The density of states near the Fermi level and work function shown here for 12 films that contain platinum were not measured but calculated, with PBEsol as implemented in GPAW 26.7.0.

```
crystal,crystal structure,film,DOS within 0.2 eV of the Fermi level (states/eV per atom),work function (eV)
Pt2Mo(010),Immm,5.9 Å,1.4,4.912
TiPt(001),Pmma,19.3 Å,1.0,3.916
Zr2NiPt(001),–,"8 Å, Ni at the surface",1.0,3.897
Fe2CoPt(001),Cmcm,6.1 Å,0.9,4.884
AlPt3(101),I4/mcm,6.7 Å,0.9,5.231
PtBi(10-10),NiAs type,7.6 Å,0.8,4.281
PtTeS(11-20),P3m1,7.7 Å,0.7,5.120
Pt3Ge(010),C2/m,7.8 Å,0.7,5.304
Co2PtSi6(10-10),P-3m1,6.6 Å,0.5,4.943
ZrPtGe2(010),Pmn2_1,12.4 Å,0.4,3.803
Al2Pt3Ge(001),–,"7 Å, Ge at the surface",0.4,4.716
Pt2Si(101),I4/mmm,13.1 Å,0.3,4.980
```

The density of states near the Fermi level ranged from 0.3 states/eV per atom for Pt2Si(101) to 1.4 states/eV per atom for Pt2Mo(010). Ordering the crystals by density of states near the Fermi level did not bring their work function into any evident pattern.